### Results for crystals of two elements: minimum optical phonon frequency, volume per atom and maximum zone-centre phonon frequency without LO shift

Using VASP 6.6.1 at the PBEsol level, we calculated the minimum optical phonon frequency, volume per atom and maximum zone-centre phonon frequency without LO shift of 12 crystals of two elements. The values are listed below.

| crystal | structure | min. optical phonon at Γ (cm⁻¹) | volume per atom (Å³) | max. phonon at Γ, no LO shift (cm⁻¹) |
|---|---|---|---|---|
| SnO2 | C2/c | -107.16 | 16.09 | 841 |
| NbOs2 | cubic Laves | -80.99 | 15.69 | 264 |
| KBi2 | cubic Laves | 38.51 | 35.17 | 103 |
| Ta3Ga2 | P4/mbm | 81.82 | 16.20 | 312 |
| Mg3P | Cu3Au type | 91.45 | 18.64 | 301 |
| AlAg3 | Cu3Au type | 97.27 | 16.21 | 206 |
| MgH2 | Pa-3 | 132.46 | 9.07 | 1296 |
| Ti2Fe | I4/mcm | 133.61 | 14.38 | 328 |
| MgH2 | Pnma | 133.61 | 8.09 | 1240 |
| Pd3Mo | I4/mmm | 146.43 | 14.50 | 225 |
| ZnCu | Fd-3m | 153.22 | 12.40 | 213 |
| GeO2 | Pbcn | 188.29 | 9.23 | 784 |

Crystals with a higher minimum optical phonon frequency tend to have a smaller volume per atom, although the trend is not perfect. The trend does not hold everywhere. Compare Mg3P and SnO2, with a minimum optical phonon frequency of 91.45 cm⁻¹ and -107.16 cm⁻¹ respectively. Although Mg3P has the higher minimum optical phonon frequency, its volume per atom of 18.64 Å³ is larger than the 16.09 Å³ found for SnO2. Look down the phonon frequencies in the table above. A negative number there stands for an imaginary frequency, and this tells us that the structure is unstable in this form.